Listed below are the band gaps of 7 crystals of space group I-4, as calculated with PBE in SIESTA. Prior to these calculations, the structures were relaxed with PBEsol. It should be kept in mind that the mean atomic mass follows from the formula and is not a calculated result.

<table>
<tr><th>crystal</th><th>mean atomic mass (u)</th><th>band gap (eV)</th></tr>
<tr><td>AlCdSbS4</td><td>55.63</td><td>0.9</td></tr>
<tr><td>LaAgW2Se8</td><td>103.85</td><td>0.1</td></tr>
<tr><td>GaCdSbS4</td><td>61.73</td><td>0.8</td></tr>
<tr><td>LiLaW2Se8</td><td>95.44</td><td>0.4</td></tr>
<tr><td>InCdSbS4</td><td>68.18</td><td>0.9</td></tr>
<tr><td>SrCaHfSnO6</td><td>52.09</td><td>4.2</td></tr>
<tr><td>LaScAlBiO6</td><td>51.58</td><td>2.4</td></tr>
</table>

Across the table, a higher mean atomic mass mostly coincides with a smaller band gap. The tendency does not hold for InCdSbS4 and GaCdSbS4. With a mean atomic mass of 68.18 u, InCdSbS4 exceeds GaCdSbS4 (61.73 u), but its band gap, 0.9 eV, is larger than that of GaCdSbS4, 0.8 eV. Along the series AlCdSbS4 0.9 eV, GaCdSbS4 0.8 eV, InCdSbS4 0.9 eV, in which one element is replaced by the next member of its group, the band gap does not change monotonically.